The table lists minimum direct gaps for 11 crystals of three elements, calculated with PBEsol in Quantum ESPRESSO 7.5. Unlike the other columns, mean atomic mass needs no calculation beyond the formula.

```
crystal,mean atomic mass (u),minimum direct gap (eV)
MgMnO3 (I4/mcm),25,0.4
CrMoO6 (Amm2),30,2.1
LiGaS2 (R3m),35,0.7
LiSbO2 (C2/c),40,2.0
VAgO3 (R-3),41,1.4
AlGa5P6 (Cm),47,1.4
Li2AuCl3 (Cmcm),53,1.9
HfSnO4 (Cm),60,2.9
InAgS2 (I-42d),72,0.3
SnPbO3 (Amm2),75,2.2
Zn3Cd2Se5 (R3m),82,0.7
```

The minimum direct gap is largest for HfSnO4, at 2.9 eV, and smallest for InAgS2, at 0.3 eV. Here the minimum direct gap says little about the mean atomic mass. Among the 6 crystals that contain oxygen, the mean minimum direct gap is 1.8 eV. Among the others it is 1.0 eV.